### Maximum zone-centre phonon frequency without LO shift, volume per atom, minimum optical phonon frequency and band gap of crystals of three elements

This table holds calculated values of the maximum zone-centre phonon frequency without LO shift, volume per atom, minimum optical phonon frequency and band gap for 6 crystals of three elements. All calculations used MS2 and were run in VASP.

```
crystal            max. phonon at Γ, no LO shift (cm⁻¹)  volume per atom (Å³)  min. optical phonon at Γ (cm⁻¹)  band gap (eV)
V2RuRe (Heusler)                                 333.82                13.407                           196.07          0.000
Ta2RuRe (Heusler)                                195.29                15.684                           152.84          0.000
Ga2SbP (P-4m2)                                   363.90                24.050                           112.91          0.411
ZrHfO4 (P-4m2)                                   660.50                11.073                            79.49          4.611
Rb2PtC2 (P-3m1)                                 1829.34                26.438                            37.85          1.100
SnPbTe2 (R-3m)                                   110.39                32.170                            37.81          0.238
```

As a rule, the band gap tends to be larger where the maximum zone-centre phonon frequency without LO shift is higher. Against the tendency, the band gap of V2RuRe is smaller than that of SnPbTe2 (0.000 eV against 0.238 eV), even though V2RuRe has the higher maximum zone-centre phonon frequency without LO shift (333.82 cm⁻¹ against 110.39 cm⁻¹).